I used VASP 6.6.1 with rSCAN to calculate the band gaps of the 11 crystals of space group Cm in this table. The structures were relaxed beforehand with PBEsol, not with the method used here. The mean atomic mass in the table is not a calculated result. It follows from the formula.

| crystal | mean atomic mass (u) | band gap (eV) |
|---|---|---|
| Ta3VSe10 | 98.8 | 0.000 |
| Si2GeSn | 61.9 | 0.000 |
| TiNb2VS8 | 45.1 | 0.000 |
| Al3NiAg3 | 66.2 | 0.000 |
| Ga5InSb6 | 99.5 | 0.149 |
| SnPbTeSe | 133.1 | 0.213 |
| Ga5InAs6 | 76.1 | 0.594 |
| Al2Ga5InAs8 | 69.8 | 0.808 |
| Al3Ga3InSb7 | 89.8 | 0.879 |
| Ga5InP6 | 54.1 | 1.562 |
| Ga5InN6 | 45.6 | 1.670 |

I find a steady decrease in band gap when one element moves down its group: Ga5InN6 1.670 eV, Ga5InP6 1.562 eV, Ga5InAs6 0.594 eV, Ga5InSb6 0.149 eV. There is no clear tendency linking band gap and mean atomic mass among these entries. The 6 crystals that contain indium have a mean band gap of 0.944 eV, the others one of 0.043 eV. I keep in mind that calculations like these say nothing about whether each crystal can be made, and some exist only on paper.